Listed here are 6 crystals that contain bismuth with their volume per atom, longitudinal speed of sound and Debye temperature, as calculated with LDA in SIESTA 5.4.2.

| crystal | volume per atom (Å³) | longitudinal speed of sound (km/s) | elastic Debye temperature (K) |
|---|---|---|---|
| TiBiO3 (cubic perovskite) | 11.885 | 5.744 | 372.64 |
| BiO2 (C2/c) | 13.994 | 4.537 | 328.12 |
| YPdBi (half-Heusler) | 23.750 | 4.020 | 250.14 |
| NaLi5Bi2 (P3m1) | 21.383 | 3.398 | 249.26 |
| InBi (zinc blende) | 37.178 | 2.907 | 147.71 |
| Mg2CdBi2 (P-3m1) | 27.649 | 2.812 | 114.32 |

The volume per atom ranges from 11.885 Å³ for TiBiO3 to 37.178 Å³ for InBi. I see a general tendency for the volume per atom to be smaller in crystals whose Debye temperature is higher. Compare YPdBi and NaLi5Bi2. Although the Debye temperature of YPdBi (250.14 K) is higher than that of NaLi5Bi2 (249.26 K), the volume per atom of YPdBi (23.750 Å³) is larger than that of NaLi5Bi2 (21.383 Å³).